This table reports calculated work function, surface energy and density of states near the Fermi level for 15 films that contain zirconium. The calculations were made with PBE in VASP.

| crystal | crystal structure | film | work function (eV) | surface energy (J/m²) | DOS within 0.2 eV of the Fermi level (states/eV per atom) |
|---|---|---|---|---|---|
| ZrTa5C6(100) | C2/m | 14.4 Å | 4.08 | 3.44 | 0.39 |
| ZrNi(110) | Cmcm | 6.3 Å | 2.98 | 1.91 | 0.99 |
| ZrCdCu2(110) | Heusler | 9.1 Å | 4.04 | 1.48 | 0.57 |
| ZrTe(010) | Pnma | 3.8 Å | 3.81 | 0.71 | 1.16 |
| Zr2NiP(010) | P2_1/m | 3.6 Å | 3.50 | 1.98 | 1.24 |
| ZrTiN2(010) | Pmmn | 6.7 Å | 2.54 | 1.22 | 0.39 |
| Zr2CN(10-10) | P-3m1 | 8.4 Å | 3.05 | 2.31 | 0.63 |
| ZrHfCo4Si4(010) | C2/m | 5.6 Å | 4.51 | 2.54 | 1.02 |
| ZrTa2N3(10-10) | P-62m | 9.2 Å | 4.79 | 2.78 | 0.39 |
| ZrS(110) | P4/nmm | 5.1 Å | 3.19 | 0.49 | 0.57 |
| ZrHf2Ta3N6(10-10) | P-62m | 13.7 Å | 4.05 | 2.37 | 0.42 |
| ZrTaCN(11-20) | R3m | 6.4 Å | 3.48 | 2.79 | 0.43 |
| Zr2HfTi2N5(110) | I4/mmm | 4.5 Å | 2.52 | 1.35 | 0.56 |
| ZrInCuBi(100) | P4/nmm | 6.3 Å | 4.03 | 0.84 | 0.63 |
| Zr3CN2(001) | I4/mmm | 20.9 Å | 2.42 | 1.13 | 0.26 |

Across this set, the density of states near the Fermi level gives no reliable indication of the surface energy. The 7 crystals that contain nitrogen have a mean density of states near the Fermi level of 0.44 states/eV per atom, and the others one of 0.82 states/eV per atom.